Calculations with SevenNet-l3i5+D3(BJ), carried out in SevenNet 0.13.0, provided the volume per atom and density of the 9 crystals of space group P2_1/c given in the table. The mean atomic mass depends only on the chemical formula and is therefore not a result of the calculations.

| crystal | volume per atom (Å³) | density (g/cm³) | mean atomic mass (u) |
|---|---|---|---|
| KAgO2 | 15.26 | 4.9 | 45 |
| HfSnO4 | 12.50 | 8.0 | 60 |
| Te3Cl2 | 29.71 | 5.1 | 91 |
| HfSiO4 | 9.97 | 7.5 | 45 |
| LiBeN | 8.18 | 2.0 | 10 |
| BiSbO4 | 14.77 | 7.4 | 66 |
| Se3Cl2 | 24.83 | 4.1 | 62 |
| LiZnN | 10.86 | 4.4 | 29 |
| SiGeO4 | 8.65 | 5.3 | 27 |

The volume per atom ranges from 8.18 Å³ for LiBeN to 29.71 Å³ for Te3Cl2. In general, a larger volume per atom is accompanied by a higher mean atomic mass. This trend is not followed by KAgO2 and HfSnO4. For KAgO2, the volume per atom is 15.26 Å³ and the mean atomic mass is 45 u, while for HfSnO4 they are 12.50 Å³ and 60 u. Thus the volume per atom of KAgO2 is larger, but its mean atomic mass is lower.